### Calculated density of states near the Fermi level and maximum atomic spin moment of films that contain iron

Listed here are 8 films that contain iron together with their density of states near the Fermi level and maximum atomic spin moment. The calculations used HSE06 as implemented in the unnamed code. The calculations start from structures already relaxed with r2SCAN.

| crystal | crystal structure | film | DOS within 0.2 eV of the Fermi level (states/eV per atom) | max. spin moment of an atom (μB) |
|---|---|---|---|---|
| FeSn(10-11) | P6/mmm | 8.4 Å | 0.32 | 3.11 |
| Al3Fe4(101) | I4/mmm | 8.7 Å | 0.29 | 3.14 |
| Fe3Pt(311) | Cu3Au type | 6.6 Å | 0.29 | 3.40 |
| GaFe3(311) | Cu3Au type | 4.3 Å | 0.27 | 3.18 |
| Al5Fe3(110) | P4/mmm | 4.1 Å | 0.26 | 2.84 |
| FeCo4Ni4(001) | I4/mmm | 5.2 Å | 0.24 | 3.42 |
| Fe2Co3Ge(10-10) | P-3m1 | 6.9 Å | 0.18 | 3.42 |
| Sr2FeCuSO3(100) | P4/nmm | 3.8 Å | 0.17 | 3.86 |

Crystals with a higher density of states near the Fermi level mostly have a smaller maximum atomic spin moment. Compare Fe3Pt(311) with Al5Fe3(110). Fe3Pt(311) has the higher density of states near the Fermi level, 0.29 states/eV per atom against 0.26 states/eV per atom, and still its maximum atomic spin moment of 3.40 μB is larger than the 2.84 μB of Al5Fe3(110). At the top of the range in density of states near the Fermi level stands FeSn(10-11) with 0.32 states/eV per atom. At the bottom stands Sr2FeCuSO3(100) with 0.17 states/eV per atom.